## Computed mean nearest-neighbour distance and density of states near the Fermi level of films with (010) faces

The table below lists the mean nearest-neighbour distance and density of states near the Fermi level of 9 films with (010) faces, calculated with PBE in VASP 6.6.1.

```
crystal,crystal structure,film,mean nearest-neighbour distance (Å),DOS within 0.2 eV of the Fermi level (states/eV per atom)
PtRhO4(010),Cmmm,12.9 Å,1.98,0.652
NiPdSi2(010),P2_1/m,3.4 Å,2.23,0.528
Hf5NbC6(010),C2/m,4.9 Å,2.24,0.486
CoNiSiGe(010),Pmc2_1,11.8 Å,2.29,0.385
Ni2PtGe3(010),–,"10 Å, Pt at the surface",2.40,0.354
NiCu2Pt(010),C2/m,8.0 Å,2.51,1.054
ZrNi(010),Cmcm,5.0 Å,2.61,1.003
ReW(010),–,"9 Å, Re at the surface",2.66,1.092
SrPb(010),Cmcm,12.4 Å,3.35,0.421
```

Of all the crystals here, ReW(010) has the highest density of states near the Fermi level (1.092 states/eV per atom), while Ni2PtGe3(010) has the lowest (0.354 states/eV per atom). Knowing the mean nearest-neighbour distance of one of these crystals doesn't tell you much about its density of states near the Fermi level.